The rows hold 18 crystals that contain indium. Their formation energy and density are calculated values, obtained with PBE in VASP 6.6.1.

```
crystal             formation energy (eV/atom)  density (g/cm³)
SrAlInS4 (Ama2)                          -1.25             3.34
InSi (zinc blende)                        0.48             4.18
LiInTe2 (R3m)                            -0.58             4.63
GaInAsP (Pm)                             -0.28             4.80
GaIn4As2P3 (I-4m2)                       -0.25             4.83
AlIn5As6 (P3m1)                          -0.27             5.09
AlGa2In2Sb5 (R3m)                        -0.12             5.11
Ga2InSb2As (I-4m2)                       -0.16             5.30
In8Sb5As3 (Pm)                           -0.14             5.38
Zn2AlGa2InO8 (Cm)                        -1.87             5.65
In3Cu5O4 (Pm)                            -0.43             5.73
Sc4In3N7 (R-3m)                          -0.94             6.06
Ti2InN (P6_3/mmc)                        -1.08             6.41
InCu (P3m1)                               0.21             7.71
In2Pb2O5 (Ima2)                          -1.26             7.91
InAu (rock salt)                         -0.18            10.86
InAu7O4 (C2/m)                           -0.04            11.19
ZnInPt6 (P4/mmm)                         -0.33            17.65
```

- No crystal in the table exceeds InSi in formation energy, at 0.48 eV/atom. None falls below Zn2AlGa2InO8, at -1.87 eV/atom.
- The density does not follow the formation energy in any clear way.
- The 4 crystals that contain oxygen have a mean formation energy of -0.90 eV/atom. The others average -0.35 eV/atom.

Slightly large volumes and slightly low densities are usual for PBE.